Using PBE in VASP, we computed the net spin moment per atom and density of 11 crystals of space group P-6m2. The table summarizes these results.

| crystal | net moment per atom (μB) | density (g/cm³) |
|---|---|---|
| TaMnFe4 | 1.7 | 10.040 |
| Co2Rh | 1.4 | 9.987 |
| Fe7Ge4 | 1.2 | 7.952 |
| YMn6Ge5Sn | 0.9 | 7.630 |
| ScNbFe4 | 1.0 | 7.352 |
| Zr3Mn3Sn2 | 1.2 | 7.229 |
| Mn4Sb3As | 1.6 | 7.088 |
| Ti3CrN4 | 0.2 | 5.528 |
| BaSrMn2O6 | 0.6 | 5.315 |
| ZrTi6CrC4 | 0.2 | 5.059 |
| MgVAsP | 0.2 | 4.388 |

The 3 crystals that contain iron have a mean net spin moment per atom of 1.3 μB. The remaining crystals average 0.8 μB. Crystals with a higher density tend to have a larger net spin moment per atom. The trend is not strict. Compare YMn6Ge5Sn with Mn4Sb3As. The density is higher for YMn6Ge5Sn (7.630 g/cm³ against 7.088 g/cm³). The net spin moment per atom is smaller for YMn6Ge5Sn (0.9 μB against 1.6 μB).